Calculated heat capacity at 300 K, elastic constant C12 and minimum optical phonon frequency of crystals of space group P-43m

For 8 crystals of space group P-43m, the table shows heat capacity at 300 K, elastic constant C12 and minimum optical phonon frequency. These are results of PBEsol calculations run in VASP 6.6.1.

| crystal | isobaric heat capacity at 300 K (J/(K·mol of atoms)) | C12 (GPa) | min. optical phonon at Γ (cm⁻¹) |
|---|---|---|---|
| Cd3HgSe4 | 24.1 | 46 | 28 |
| Zn3CdTe4 | 24.3 | 39 | 43 |
| Al4SbAs3 | 22.3 | 50 | 78 |
| Si3Sn5 | 23.0 | 39 | 48 |
| AlGa3P4 | 21.6 | 62 | 96 |
| Ga3InAs4 | 23.5 | 46 | 59 |
| In3BP4 | 21.5 | 64 | 70 |
| Ga4Sb3P | 23.5 | 41 | 56 |

As a rule, though with exceptions, a crystal with a higher minimum optical phonon frequency here has a lower heat capacity at 300 K. Ga3InAs4 and Si3Sn5 are an exception. The minimum optical phonon frequency of Ga3InAs4, 59 cm⁻¹, exceeds that of Si3Sn5, 48 cm⁻¹, yet the heat capacity at 300 K of Ga3InAs4 is higher: 23.5 J/(K·mol of atoms) against 23.0 J/(K·mol of atoms). The heat capacity at 300 K ranges from 21.5 J/(K·mol of atoms) for In3BP4 to 24.3 J/(K·mol of atoms) for Zn3CdTe4.